For 17 crystals that contain niobium, the formation energy and Poisson's ratio were calculated with SevenNet-0, using SevenNet, and are collected in the table below.

```
crystal,formation energy (eV/atom),Poisson's ratio
La3Y3Nb2O14 (Pm),-3.33,0.244
HfTi2NbO8 (Pmmm),-3.02,0.328
Ba2NbAlO6 (Fm-3m),-2.92,0.277
HfNbO4 (I4_1/amd),-2.88,0.349
Hf5NbN6 (C2/m),-1.67,0.368
HfTiNbN3 (P3m1),-1.52,0.360
TiNbN2 (P4/mmm),-1.36,0.352
Hf2Nb3N5 (I4/mmm),-1.34,0.344
Ta2NbN3 (Amm2),-1.02,0.301
TaNb3N4 (P-6m2),-1.01,0.370
TaNb5C3N3 (P31m),-0.77,0.347
LaNbGe3 (P6_3/mmc),-0.67,0.365
Nb5Pt2Mo (P-4m2),-0.40,0.400
TiTaNbAl9 (Cm),-0.38,0.397
Ti3NbMn4 (Fmmm),-0.30,0.374
Nb6GaPt (Pm-3),-0.29,0.378
TaNbMo4 (F-43m),-0.11,0.436
```

Of the crystals in the table, TaNbMo4 has the highest Poisson's ratio (0.436) and La3Y3Nb2O14 has the lowest Poisson's ratio (0.244). Crystals with a higher Poisson's ratio tend to have a higher formation energy as well, though not without exception. Compare Hf5NbN6 with TaNb5C3N3: the Poisson's ratio is higher for Hf5NbN6 (0.368) than for TaNb5C3N3 (0.347), while the formation energy of Hf5NbN6 (-1.67 eV/atom) is lower than that of TaNb5C3N3 (-0.77 eV/atom). This is an exception to the tendency. If we take only the 4 crystals that contain oxygen, the mean Poisson's ratio is 0.299. The crystals outside this group give a mean of 0.369.

Not all of these crystals are known to exist outside of calculations, and results of this kind do not decide whether they can be made.